**Crystals of space group I4_1/a: lattice parameter a, maximum zone-centre phonon frequency without LO shift, density and elastic constant C12**

Each of the 20 crystals of space group I4_1/a below appears with its lattice parameter a, maximum zone-centre phonon frequency without LO shift, density and elastic constant C12, computed with PET-OMAD-S in UPET.

| crystal | a (Å) | max. phonon at Γ, no LO shift (cm⁻¹) | density (g/cm³) | C12 (GPa) |
|---|---|---|---|---|
| CaMoS4 | 6.08 | 480.6 | 3.2 | 32.80 |
| SrMoS4 | 6.19 | 490.4 | 3.5 | 29.46 |
| RbTcO4 | 5.82 | 922.9 | 3.7 | 16.52 |
| NaIO4 | 5.38 | 790.5 | 4.1 | 22.22 |
| SrWS4 | 6.25 | 471.8 | 4.4 | 30.19 |
| VPO4 | 4.54 | 929.5 | 4.7 | 141.48 |
| CaMoSe4 | 6.33 | 343.4 | 4.8 | 30.73 |
| SrMoO4 | 5.38 | 871.6 | 4.8 | 60.38 |
| BaMoO4 | 5.59 | 876.9 | 5.0 | 53.73 |
| NaReO4 | 5.40 | 961.4 | 5.4 | 10.70 |
| LaAsO4 | 5.27 | 787.9 | 5.7 | 195.03 |
| SrWSe4 | 6.49 | 314.1 | 5.7 | 25.64 |
| SnSiO4 | 4.68 | 881.3 | 6.0 | 182.63 |
| CaWO4 | 5.22 | 897.2 | 6.2 | 69.64 |
| SrWO4 | 5.41 | 905.5 | 6.4 | 64.11 |
| MoPbO4 | 5.43 | 848.4 | 6.9 | 67.08 |
| BiPO4 | 4.91 | 930.1 | 7.2 | 137.68 |
| WAsSe4 | 6.39 | 226.5 | 7.5 | 54.43 |
| BiSbO4 | 5.33 | 670.3 | 8.1 | 139.11 |
| NiAu2O4 | 5.46 | 609.6 | 10.6 | 108.05 |

Among these crystals, the highest elastic constant C12 belongs to LaAsO4, at 195.03 GPa, and the lowest to NaReO4, at 10.70 GPa. Crystals with a higher elastic constant C12 mostly have a smaller lattice parameter a. One case against the tendency: WAsSe4, with a higher elastic constant C12 than NaReO4 (54.43 GPa against 10.70 GPa), has a lattice parameter a of 6.39 Å, which is larger than the 5.40 Å of NaReO4. In the data for BaMoO4 and NaIO4, too, the tendency does not hold. The elastic constant C12 is higher for BaMoO4 (53.73 GPa) than for NaIO4 (22.22 GPa), yet the lattice parameter a of BaMoO4 is larger, with 5.59 Å against 5.38 Å. For SrWO4 64.11 GPa, SrWS4 30.19 GPa, SrWSe4 25.64 GPa, which differ only in one element taken down a group, the elastic constant C12 drops at each step.